For 13 crystals of space group Cm that contain iridium, the formation energy, mean nearest-neighbour distance and lattice parameter c are given in the following table. The values were obtained from calculations with PBE in VASP 6.6.1.

\begin{tabular}{lrrr}
\hline
crystal & formation energy (eV/atom) & mean nearest-neighbour distance (Å) & c (Å) \\
\hline
Ir3TeSe5 & -0.31 & 2.515 & 5.157 \\
IrTeSe & -0.29 & 2.565 & 5.221 \\
Ir3Te5Se & -0.30 & 2.620 & 5.361 \\
TiTa2Co8Ir & -0.29 & 2.545 & 6.316 \\
Ta2AlCo8Ir & -0.23 & 2.532 & 6.317 \\
ZrTa2Co8Ir & -0.26 & 2.563 & 6.399 \\
IrRuW2O10 & -1.49 & 1.897 & 6.534 \\
CoNi2IrSi8 & -0.44 & 2.338 & 6.729 \\
Al5Ni2Cu2Ir & -0.49 & 2.456 & 6.804 \\
NiIr2RuSi8 & -0.41 & 2.400 & 6.859 \\
Ca2Ir2SO5 & -1.47 & 2.142 & 7.552 \\
CoNi2Pt4IrSi8 & -0.62 & 2.371 & 8.041 \\
Ni2PdPtIr4Si8 & -0.64 & 2.393 & 8.105 \\
\hline
\end{tabular}

It can be seen that lattice parameter c and mean nearest-neighbour distance mostly run in opposite directions: the crystals with a larger lattice parameter c usually have a smaller mean nearest-neighbour distance. Not all crystals follow the trend, as Ni2PdPtIr4Si8 and IrRuW2O10 show. The lattice parameter c is larger for Ni2PdPtIr4Si8 (8.105 Å versus 6.534 Å), but the mean nearest-neighbour distance of Ni2PdPtIr4Si8, 2.393 Å, is larger than that of IrRuW2O10, 1.897 Å. A second case of this kind is given by ZrTa2Co8Ir and Ir3TeSe5. The lattice parameter c is 6.399 Å for ZrTa2Co8Ir and 5.157 Å for Ir3TeSe5, so it is larger for ZrTa2Co8Ir. The mean nearest-neighbour distance, however, is 2.563 Å for ZrTa2Co8Ir and 2.515 Å for Ir3TeSe5, which means that it is larger for ZrTa2Co8Ir.